Mean nearest-neighbour distance and surface energy of films with (11-20) faces that contain phosphorus

Here are 6 films with (11-20) faces that contain phosphorus with their mean nearest-neighbour distance and surface energy. The values were calculated with SevenNet-l3i5+D3(BJ), using SevenNet.

| crystal | crystal structure | film | mean nearest-neighbour distance (Å) | surface energy (J/m²) |
|---|---|---|---|---|
| GaAlP2(11-20) | R3m | 5.8 Å | 2.335 | 1.14 |
| GaP(11-20) | wurtzite | 7.6 Å | 2.331 | 0.91 |
| Al2In3As3P2(11-20) | R3m | 8.3 Å | 2.469 | 0.79 |
| GaInAsP(11-20) | R3m | 4.1 Å | 2.403 | 0.69 |
| In2AsP(11-20) | R3m | 4.3 Å | 2.552 | 0.62 |
| Ba2PCl(11-20) | R-3m | 4.6 Å | 3.041 | 0.55 |

GaAlP2(11-20) has the highest surface energy in the table, at 1.14 J/m². The lowest surface energy belongs to Ba2PCl(11-20), at 0.55 J/m². The surface energy and the mean nearest-neighbour distance mostly move in opposite directions here, with a higher surface energy usually meaning a smaller mean nearest-neighbour distance.

The tendency does not hold for GaAlP2(11-20) and GaP(11-20). Although GaAlP2(11-20) has a higher surface energy (1.14 J/m² against 0.91 J/m²), its mean nearest-neighbour distance (2.335 Å) is larger than that of GaP(11-20) (2.331 Å). Averaged over the 3 crystals that contain gallium, the surface energy is 0.91 J/m². For the remaining crystals the mean is 0.65 J/m².